Calculated work function and maximum atomic spin moment (method PBEsol, code Quantum ESPRESSO 7.5) are tabulated for 13 films that contain cobalt.

```
crystal        crystal structure    film  work function (eV)  max. spin moment of an atom (μB)
FeCoO2(110)               P4/mmm   6.3 Å               3.926                               3.4
CaCoNiP2(100)              I-4m2   5.7 Å               4.033                               0.0
Fe4Co(100)                  C2/m  17.1 Å               4.297                               2.8
CoCu(11-20)              WC type   8.6 Å               4.554                               1.8
CoNi(11-20)              WC type   6.1 Å               4.569                               2.0
CoRh(11-20)              WC type   5.2 Å               4.656                               2.1
CoPdO2(11-20)               R-3m   7.0 Å               4.682                               1.4
CoIr2Ru(010)                  Cm   6.7 Å               4.754                               1.7
FeCo2Ni(110)              P4/mmm   3.5 Å               4.762                               2.9
CoNiB(110)                  Fmmm   5.3 Å               4.863                               1.1
Fe2CoAu(110)                Pmmm   6.4 Å               4.967                               2.8
AlCo2Pt(110)                Pmmm   8.5 Å               4.969                               1.6
CoPt(110)                 P4/mmm   9.4 Å               5.223                               2.1
```

The maximum atomic spin moment ranges from 0.0 μB for CaCoNiP2(100) to 3.4 μB for FeCoO2(110). There is no clear relation between maximum atomic spin moment and work function in this table. The 4 crystals that contain iron have a mean maximum atomic spin moment of 3.0 μB. For the others, the mean is 1.5 μB.